The Young's modulus, longitudinal speed of sound and mean nearest-neighbour distance in this table belong to 14 crystals of three elements and result from calculations with PBEsol in VASP.

| crystal | Young's modulus (GPa) | longitudinal speed of sound (km/s) | mean nearest-neighbour distance (Å) |
|---|---|---|---|
| MgCdTe2 (P3m1) | 33.35 | 3.386 | 2.796 |
| Rb3KF4 (Pm-3m) | 39.19 | 3.742 | 2.773 |
| Al2NiRu (Heusler) | 240.25 | 6.699 | 2.529 |
| Cd3Se2S (P-3m1) | 84.46 | 4.174 | 2.770 |
| NaCrS2 (P-3m1) | 96.50 | 5.948 | 2.510 |
| Be2TeS (P-4m2) | 123.27 | 5.862 | 2.218 |
| RbNbO3 (Amm2) | 132.72 | 5.597 | 2.081 |
| BaHF (half-Heusler) | 60.02 | 4.192 | 2.687 |
| Li4PH (I4_1/a) | 35.92 | 6.455 | 1.971 |
| TiCuMo (P4/nmm) | 221.98 | 6.096 | 2.611 |
| Mg4Te3S (Pm-3m) | 88.36 | 4.800 | 2.879 |
| Ca3AsCl3 (Pm-3m) | 66.62 | 5.330 | 2.846 |
| LuRh3B (Pm-3m) | 268.87 | 5.470 | 2.232 |
| MgPb3Se4 (Pm-3m) | 78.62 | 3.609 | 2.994 |

You can see a tendency for the mean nearest-neighbour distance to be smaller where the longitudinal speed of sound is higher. Compare Al2NiRu and RbNbO3: the longitudinal speed of sound is 6.699 km/s for Al2NiRu and 5.597 km/s for RbNbO3, while the mean nearest-neighbour distance is 2.529 Å and 2.081 Å. So Al2NiRu has the higher longitudinal speed of sound but a larger mean nearest-neighbour distance. The mean nearest-neighbour distance is largest for MgPb3Se4, at 2.994 Å, and smallest for Li4PH, at 1.971 Å.